## Crystals of space group P-6m2: calculated maximum atomic spin moment and degree of spin polarisation near the Fermi level

For 13 crystals of space group P-6m2, the table gives the maximum atomic spin moment and degree of spin polarisation near the Fermi level as we calculate them with LDA, using SIESTA 5.4.2. Before these calculations, PBE+D3(BJ) relaxes all crystal structures. The mean atomic mass does not come from the calculations: it follows from the formula.

\begin{tabular}{lrrr}
\hline
crystal & mean atomic mass (u) & max. spin moment of an atom (μB) & degree of spin polarisation (\%) \\
\hline
NbFeS4 & 46.17 & 1.4 & 14.84 \\
VBiTe4 & 128.39 & 0.9 & 25.73 \\
VSbTe4 & 113.85 & 0.9 & 27.69 \\
VBiSe4 & 95.97 & 0.9 & 24.86 \\
NbVTe4 & 109.04 & 0.8 & 16.72 \\
VPSe4 & 66.30 & 0.7 & 11.34 \\
LiVBrN & 37.95 & 0.7 & 15.69 \\
VSnTe2S2 & 81.50 & 0.7 & 18.62 \\
TaVS4 & 60.02 & 0.7 & 17.49 \\
VBiS4 & 64.69 & 0.6 & 28.31 \\
NbVS4 & 45.35 & 0.5 & 12.20 \\
ZrVS4 & 45.07 & 0.5 & 41.37 \\
CrWAs2Cl2 & 76.10 & 0.4 & 8.84 \\
\hline
\end{tabular}

ZrVS4 has the highest degree of spin polarisation near the Fermi level in the table, 41.37 %, and CrWAs2Cl2 has the lowest degree of spin polarisation near the Fermi level, 8.84 %. Sorting by mean atomic mass leaves the degree of spin polarisation near the Fermi level without a clear pattern.

Among the crystals that contain bismuth, 3 in all, the mean degree of spin polarisation near the Fermi level is 26.30 %. For the rest it is 18.48 %. With almost equal mean atomic mass, 45.35 u for NbVS4 and 45.07 u for ZrVS4, the two crystals still differ clearly in degree of spin polarisation near the Fermi level (12.20 % and 41.37 %).